Below are 10 crystals of space group P4/mmm with their elastic constant C11 and density, all computed with MACE-MPA-0 using MACE.

```
crystal     C11 (GPa)  density (g/cm³)
GdTiSO2           274            6.085
ZrTiCu2           116            6.859
HfIr              184           17.652
La2GaCu            68            6.690
Ba2TaIrO6         257            8.782
Co2AgMo           250            9.891
LaSnB12           351            4.417
LuBi2ClO4         155            8.522
Ge3SnTeSe3        141            5.801
InAlN2            396            6.435
```

Here the elastic constant C11 gives no clear indication of the density. The highest density belongs to HfIr, at 17.652 g/cm³, and the lowest density to LaSnB12, at 4.417 g/cm³.